**Computed formation energy, effective electron mass and band gap across crystals that contain aluminium**

Here are 14 crystals that contain aluminium with their formation energy, effective electron mass and band gap, all calculated with PBEsol in Quantum ESPRESSO 7.5.

| crystal | formation energy (eV/atom) | electron mass (mₑ) | band gap (eV) |
|---|---|---|---|
| Al2Ga4SbAs4P (C2) | −0.3179 | 0.06 | 0.6 |
| Al2GaIn2As3P2 (Pm) | −0.3192 | 0.06 | 0.7 |
| AlGaCu2O4 (P-31m) | −1.7452 | 0.55 | 1.5 |
| Al3Ga2As3P2 (Imm2) | −0.4243 | 0.20 | 1.3 |
| AlInSn2O6 (R3) | −1.8017 | 1.32 | 1.2 |
| SrZrAl2O6 (P4/mmm) | −3.0437 | 0.60 | 1.7 |
| Y2ScAl2N5 (R3m) | −1.3775 | 0.30 | 2.2 |
| Sc2AlGaN4 (Pmmm) | −1.3065 | 0.26 | 0.5 |
| MgZnAl2Ga2O8 (Imm2) | −2.4548 | 0.30 | 3.5 |
| YSc2AlN4 (Pm) | −1.6591 | 0.71 | 1.6 |
| AlInBN3 (Cm) | −0.6866 | 0.31 | 1.7 |
| Sr4Al6O13 (I-43m) | −3.0517 | 0.45 | 3.4 |
| Zn2Al3InO8 (R-3m) | −2.3796 | 0.30 | 2.8 |
| MgZnAl3GaO8 (R3m) | −2.6651 | 0.33 | 3.9 |

As a rule, though not a strict one, a crystal with a larger effective electron mass has a lower formation energy. Compare AlInSn2O6 with Sr4Al6O13. The effective electron mass is 1.32 mₑ for AlInSn2O6 and 0.45 mₑ for Sr4Al6O13. The formation energy is −1.8017 eV/atom and −3.0517 eV/atom. So AlInSn2O6 has the larger effective electron mass and yet the higher formation energy. Another exception comes from YSc2AlN4 and MgZnAl2Ga2O8. The effective electron mass of YSc2AlN4 is larger, at 0.71 mₑ compared with 0.30 mₑ for MgZnAl2Ga2O8, but YSc2AlN4 still shows a formation energy of −1.6591 eV/atom, which is higher than the −2.4548 eV/atom of MgZnAl2Ga2O8.